### Formation energy, maximum atomic spin moment and mean nearest-neighbour distance of crystals of three elements

Using the unnamed code and PBE, the formation energy, maximum atomic spin moment and mean nearest-neighbour distance were calculated for 9 crystals of three elements, as listed in the table below. The mean atomic mass needs no calculation, since the formula alone fixes it.

```json
[
  {"crystal": "Cs3FeF6", "structure": "Fm-3m", "formation energy (eV/atom)": -2.5832, "max. spin moment of an atom (μB)": 3.929, "mean nearest-neighbour distance (Å)": 2.35, "mean atomic mass (u)": 56.86},
  {"crystal": "FeNiF4", "structure": "Cmmm", "formation energy (eV/atom)": -1.8106, "max. spin moment of an atom (μB)": 3.426, "mean nearest-neighbour distance (Å)": 2.01, "mean atomic mass (u)": 31.75},
  {"crystal": "FeCoPd2", "structure": "Pmmm", "formation energy (eV/atom)": 0.0027, "max. spin moment of an atom (μB)": 3.054, "mean nearest-neighbour distance (Å)": 2.67, "mean atomic mass (u)": 81.90},
  {"crystal": "MnRuO3", "structure": "R3c", "formation energy (eV/atom)": -1.1942, "max. spin moment of an atom (μB)": 3.005, "mean nearest-neighbour distance (Å)": 1.96, "mean atomic mass (u)": 40.80},
  {"crystal": "Ti2MnB6", "structure": "R-3m", "formation energy (eV/atom)": -0.7391, "max. spin moment of an atom (μB)": 2.166, "mean nearest-neighbour distance (Å)": 1.93, "mean atomic mass (u)": 23.95},
  {"crystal": "Co10Ag3Pd", "structure": "Pm", "formation energy (eV/atom)": 0.2291, "max. spin moment of an atom (μB)": 1.806, "mean nearest-neighbour distance (Å)": 2.49, "mean atomic mass (u)": 72.81},
  {"crystal": "FeCoB2", "structure": "I-4m2", "formation energy (eV/atom)": -0.3769, "max. spin moment of an atom (μB)": 1.578, "mean nearest-neighbour distance (Å)": 1.96, "mean atomic mass (u)": 34.10},
  {"crystal": "CaFe2S4", "structure": "I4_1/amd", "formation energy (eV/atom)": -0.6485, "max. spin moment of an atom (μB)": 1.256, "mean nearest-neighbour distance (Å)": 2.38, "mean atomic mass (u)": 40.00},
  {"crystal": "MgRuO3", "structure": "R3c", "formation energy (eV/atom)": -1.6015, "max. spin moment of an atom (μB)": 1.109, "mean nearest-neighbour distance (Å)": 2.00, "mean atomic mass (u)": 34.67}
]
```

In general, where the mean atomic mass is higher, the mean nearest-neighbour distance is larger too, with some exceptions. MnRuO3 does not fit this tendency. Its mean atomic mass is higher than that of FeNiF4 (40.80 u against 31.75 u), yet its mean nearest-neighbour distance is smaller (1.96 Å against 2.01 Å). Although the mean atomic mass is almost the same for MnRuO3 and CaFe2S4, at 40.80 u and 40.00 u, the mean nearest-neighbour distance differs clearly: 1.96 Å against 2.38 Å. The largest mean nearest-neighbour distance belongs to FeCoPd2, and the smallest to Ti2MnB6.